# Band gap and effective hole mass of crystals of three elements

Here we look at 10 crystals of three elements. Their band gap and effective hole mass, given in the table, come from calculations with vdW-DF-C09 carried out in SIESTA. The crystal structures used here had been relaxed beforehand with another method, PBEsol.

```
crystal   structure  band gap (eV)  hole mass (mₑ)
Mg4Te3Se         Cm            2.2           0.516
Zn5Te4S         R3m            0.7           0.212
ZnGeN2         R-3m            0.8           0.613
ScInN2          R3m            1.4           0.908
Al5BAs6        Pmm2            0.9           0.221
RbBaI3         Pnma            3.9           0.943
AlBiO3          R3c            2.8           1.664
Si5GeN8          Pm            4.0           1.030
Ga3AlN4          Pm            2.5           0.490
Sc3In2N5       R-3m            0.6           0.411
```

The band gap ranges from 0.6 eV for Sc3In2N5 up to 4.0 eV for Si5GeN8. There is a general tendency for the effective hole mass to be larger in crystals whose band gap is larger, even if not every pair follows it. One exception is Ga3AlN4 compared with ZnGeN2. Its band gap of 2.5 eV exceeds the 0.8 eV of ZnGeN2, while its effective hole mass of 0.490 mₑ is smaller than the 0.613 mₑ of ZnGeN2.